For 6 films with (001) faces, I calculated the density of states near the Fermi level and maximum atomic spin moment with PBEsol as implemented in GPAW 26.7.0. The results are collected in the following table. I took the geometries from a prior relaxation with PBE.

```
crystal        crystal structure                     film  DOS within 0.2 eV of the Fermi level (states/eV per atom)  max. spin moment of an atom (μB)
Ni2WMo(001)                    –   11 Å, W at the surface                                                      1.546                             0.001
FeB(001)                    Pnma                    6.0 Å                                                      0.627                             1.999
Co(001)                    Fd-3m                    4.3 Å                                                      1.363                             1.854
Fe(001)                      bcc                   14.2 Å                                                      1.127                             2.884
Sr2CrO4(001)              I4/mmm                    6.4 Å                                                      0.450                             1.759
Ti4PtSi3(001)                  –  10 Å, Pt at the surface                                                      0.985                             0.000
```

Ni2WMo(001) has the highest density of states near the Fermi level in the table, at 1.546 states/eV per atom, while the lowest density of states near the Fermi level, 0.450 states/eV per atom, belongs to Sr2CrO4(001). I could not identify a clear trend linking the densities of states near the Fermi level to the maximum atomic spin moments in this set.